Crystals of two elements: density and formation energy

The following table gathers 11 crystals of two elements, together with their density and formation energy as calculated at the PET-OMAD-S level in UPET.

| crystal | density (g/cm³) | formation energy (eV/atom) |
|---|---|---|
| ZrTe (NiAs type) | 7.81 | -0.9244 |
| LaBi (rock salt) | 8.07 | -0.8540 |
| Pd2Si (P-62m) | 9.61 | -0.7680 |
| Nb3B2 (P4/mbm) | 8.01 | -0.6928 |
| Ba3Ge2 (P4_32_12) | 5.63 | -0.5610 |
| Li5Sn2 (R-3m) | 3.69 | -0.4322 |
| Li5In4 (P-3m1) | 4.84 | -0.3256 |
| Mg5Pb (R32) | 3.92 | -0.0396 |
| Si4Sn (C2) | 3.42 | 0.0736 |
| K3Ba (Fm-3m) | 1.51 | 0.0852 |
| BaC2 (R-3m) | 4.82 | 0.1952 |

Crystals with a higher density tend to have a lower formation energy. You can see an exception in Pd2Si and ZrTe: Pd2Si has the higher density of the two, 9.61 g/cm³ compared with 7.81 g/cm³, and still its formation energy (-0.7680 eV/atom) is higher than that of ZrTe (-0.9244 eV/atom).